### Calculated density of states near the Fermi level and volume per atom for crystals of three elements

Calculated density of states near the Fermi level and volume per atom for 7 crystals of three elements (LDA, Quantum ESPRESSO).

| crystal | DOS within 0.2 eV of the Fermi level (states/eV per atom) | volume per atom (Å³) |
|---|---|---|
| VWO4 (Cmmm) | 0.546 | 9.97 |
| GaAuO2 (P6_3/mmc) | 0.060 | 11.62 |
| HfCo2Si2 (I4/mmm) | 0.485 | 12.64 |
| Ti2GeC (P6_3/mmc) | 0.387 | 12.68 |
| LiIn2Ru (Heusler) | 0.477 | 16.02 |
| PtTeS (P3m1) | 0.266 | 19.73 |
| Zr6TiTe2 (P-62m) | 0.779 | 20.83 |

Of all entries, Zr6TiTe2 shows the largest volume per atom (20.83 Å³) and VWO4 the smallest (9.97 Å³). Sorting by density of states near the Fermi level does not put the volume per atom in any recognisable order.